Computed work function and density of states near the Fermi level of films that contain germanium

Calculated work function and density of states near the Fermi level are given here for 12 films that contain germanium. The method is PBE, and the program is VASP.

| crystal | crystal structure | film | work function (eV) | DOS within 0.2 eV of the Fermi level (states/eV per atom) |
|---|---|---|---|---|
| SiGe4C3(11-20) | P3m1 | 8.4 Å | 4.50 | 0.3 |
| NiGe(010) | – | 10 Å, Ni at the surface | 4.56 | 0.4 |
| Si3Ge2C(100) | I-4m2 | 5.5 Å | 4.93 | 0.4 |
| Ta2Pt6Si3Ge(100) | – | 8 Å, Ta at the surface | 4.70 | 0.4 |
| LaRhGe3(100) | I4mm | 8.9 Å | 4.05 | 0.5 |
| TiTaSi2Ge2(100) | C2 | 6.5 Å | 4.28 | 0.6 |
| WSiGe(110) | – | 9 Å, Ge at the surface | 4.37 | 0.6 |
| W3Si4Ge2(100) | Fmm2 | 6.9 Å | 4.32 | 0.6 |
| MoGe2(110) | I4/mmm | 7.1 Å | 4.31 | 0.8 |
| Ru4Si2GeSn(100) | – | 10 Å, Sn at the surface | 4.35 | 0.8 |
| TiTaGe2(010) | Amm2 | 4.5 Å | 3.55 | 1.1 |
| Hf3Ge2(100) | P4/mbm | 7.2 Å | 3.89 | 1.1 |

The work function is largest for Si3Ge2C(100) (4.93 eV). It is smallest for TiTaGe2(010) (3.55 eV). Where the work function is larger, the density of states near the Fermi level is usually lower. One exception is Ru4Si2GeSn(100). Its work function of 4.35 eV exceeds the 4.05 eV of LaRhGe3(100). Its density of states near the Fermi level, 0.8 states/eV per atom, is nevertheless higher than the 0.5 states/eV per atom of LaRhGe3(100). The 7 crystals that contain silicon have a mean work function of 4.49 eV. For the others the mean is 4.07 eV.